**Density and volume per atom of crystals with the bcc structure**

Density and volume per atom, calculated with BLYP in VASP 6.6.1, for 11 crystals with the bcc structure. Values are below.

| crystal | density (g/cm³) | volume per atom (Å³) |
|---|---|---|
| Os | 20.47 | 15.43 |
| Au | 16.80 | 19.47 |
| Ta | 16.02 | 18.76 |
| Ru | 11.20 | 14.99 |
| Mo | 9.68 | 16.46 |
| Co | 8.86 | 11.05 |
| Nb | 8.21 | 18.80 |
| Ti | 4.49 | 17.72 |
| C | 2.66 | 7.50 |
| Be | 1.91 | 7.84 |
| K | 0.86 | 75.45 |

Checked volume per atom against density. No clear relation in this set. Density is the mean atomic mass divided by the volume per atom. With mass in u and volume in Å³, multiply by 1.6605 to get g/cm³. Largest value of volume per atom is for K (75.45 Å³). Smallest is for C (7.50 Å³).